### Calculated effective hole mass, minimum direct gap and effective electron mass of crystals that contain sulfur

The data cover 7 crystals that contain sulfur. Their effective hole mass, minimum direct gap and effective electron mass were computed in VASP at the LAK level. The structures used here come from an earlier relaxation with PBEsol.

| crystal | structure | hole mass (mₑ) | minimum direct gap (eV) | electron mass (mₑ) |
|---|---|---|---|---|
| CaPb3Se2S2 | P4/mmm | 0.14 | 0.82 | 0.2 |
| Cu4SO | P-43m | 0.46 | 1.58 | 0.2 |
| Zn5TeS4 | I-4m2 | 0.47 | 2.10 | 0.2 |
| ScZn2CuS4 | I-42m | 1.34 | 2.37 | 0.8 |
| Hf2Se3S | C2 | 2.10 | 2.41 | 1.1 |
| Ta3VS10 | Pm | 1.56 | 1.23 | 2.0 |
| LiAgCS3 | Cc | 1.09 | 1.88 | 2.0 |

The effective electron mass mostly rises with the effective hole mass. Crystals with a larger effective hole mass usually show a larger effective electron mass. Hf2Se3S and LiAgCS3 go against this tendency. Hf2Se3S has the larger effective hole mass of the two (2.10 mₑ against 1.09 mₑ). Yet its effective electron mass is smaller (1.1 mₑ against 2.0 mₑ). Hf2Se3S has the largest effective hole mass, with 2.10 mₑ. CaPb3Se2S2 has the smallest, with 0.14 mₑ.